# Computed Young's modulus, elastic constant C12, band gap and elastic constant C44 for crystals of space group P312

Below, 7 crystals of space group P312 with their Young's modulus, elastic constant C12, band gap and elastic constant C44, each value calculated at the HSE06 level in the unnamed code.

\begin{tabular}{lrrrr}
\hline
crystal & Young's modulus (GPa) & C12 (GPa) & band gap (eV) & C44 (GPa) \\
\hline
SrMnTeO6 & 141 & 104.6 & 4.02 & 43.0 \\
SrMnWO6 & 132 & 109.7 & 3.85 & 39.2 \\
SrMnSO6 & 174 & 117.2 & 3.76 & 49.1 \\
TiAl10W & 187 & 79.2 & 0.00 & 87.5 \\
NbAl10W & 233 & 63.8 & 0.00 & 103.9 \\
Al10WMo & 257 & 66.6 & 0.00 & 118.4 \\
TaAl10W & 238 & 63.8 & 0.00 & 105.7 \\
\hline
\end{tabular}

The order by elastic constant C44 and the order by Young's modulus are identical for every entry. The highest Young's modulus in the table belongs to Al10WMo (257 GPa), the lowest to SrMnWO6 (132 GPa). For the 3 entries that contain oxygen, the average Young's modulus comes to 149 GPa, and for the remainder to 229 GPa.